Density, formation energy and volume per atom of crystals of three elements

We calculated the density, formation energy and volume per atom of 12 crystals of three elements with PBEsol, using VASP. The table collects the results. Mean atomic mass is given for reference. It is determined by the formula, not computed.

\begin{tabular}{lrrrr}
\hline
crystal & density (g/cm³) & formation energy (eV/atom) & mean atomic mass (u) & volume per atom (Å³) \\
\hline
Ge3SnPb2 (I-4m2) & 6.80 & 0.21 & 125 & 30.56 \\
TiNb2Ru3 (P-3m1) & 9.89 & -0.35 & 89 & 15.02 \\
Li2AuSb (F-43m) & 8.02 & -0.56 & 83 & 17.22 \\
PdMoSi (half-Heusler) & 7.64 & 0.27 & 77 & 16.70 \\
W3Mo5N8 (P-3m1) & 11.98 & -0.56 & 71 & 9.91 \\
GePb3O8 (Immm) & 8.79 & -1.08 & 69 & 12.95 \\
LiVBr4 (I4\_1md) & 4.43 & -1.17 & 63 & 23.59 \\
TiIr3O8 (Cmmm) & 9.82 & -1.42 & 63 & 10.61 \\
TaNb4C5 (Amm2) & 8.97 & -0.22 & 61 & 11.34 \\
CoPtSi4 (I4\_1/amd) & 7.20 & -0.57 & 61 & 14.08 \\
Mn2CoO3 (Immm) & 6.19 & -1.06 & 36 & 9.69 \\
LiMoC2 (R-3m) & 5.12 & 0.58 & 32 & 10.29 \\
\hline
\end{tabular}

The volume per atom ranges from 9.69 Å³ for Mn2CoO3 up to 30.56 Å³ for Ge3SnPb2. Crystals with a larger volume per atom mostly have a higher mean atomic mass too. W3Mo5N8 and CoPtSi4 are one counterexample. The volume per atom of CoPtSi4 (14.08 Å³) is larger than that of W3Mo5N8 (9.91 Å³), but the mean atomic mass of CoPtSi4 (61 u) is lower than that of W3Mo5N8 (71 u). Split the table: 3 crystals contain oxygen. Their mean volume per atom is 11.08 Å³, against 16.52 Å³ for the rest.